Below are 6 crystals that contain indium. Their density, formation energy and minimum optical phonon frequency were computed at the vdW-DF-C09 level with SIESTA.

```
crystal              density (g/cm³)  formation energy (eV/atom)  min. optical phonon at Γ (cm⁻¹)
In2NiPdSn4 (P-3m1)               7.8                     −0.1647                               41
AlGaIn2Sb4 (Amm2)                5.2                     −0.0709                               31
InCu2Ag (F-43m)                  9.6                      0.0883                              136
Ba3Al2In2 (Immm)                 4.7                     −0.3869                               40
In3AgSb2Te2 (P-4m2)              5.7                     −0.0865                               29
InCd2Ag (F-43m)                  9.1                      0.0605                               92
```

Of all the crystals, InCu2Ag has the highest minimum optical phonon frequency, with 136 cm⁻¹. At the other end stands In3AgSb2Te2, with 29 cm⁻¹. Compare any two crystals in the table. In most cases, the one with the higher minimum optical phonon frequency also has the higher density. An example against the trend is Ba3Al2In2 compared with In3AgSb2Te2. With 40 cm⁻¹ against 29 cm⁻¹, Ba3Al2In2 has the higher minimum optical phonon frequency. Its density, however, is lower: 4.7 g/cm³ against 5.7 g/cm³. Split the table into two groups. The 3 crystals that contain silver have a mean minimum optical phonon frequency of 86 cm⁻¹. The others have a mean of 37 cm⁻¹. Not every crystal in this list may be possible to make. Calculations of this kind do not answer that question. Some exist only on paper.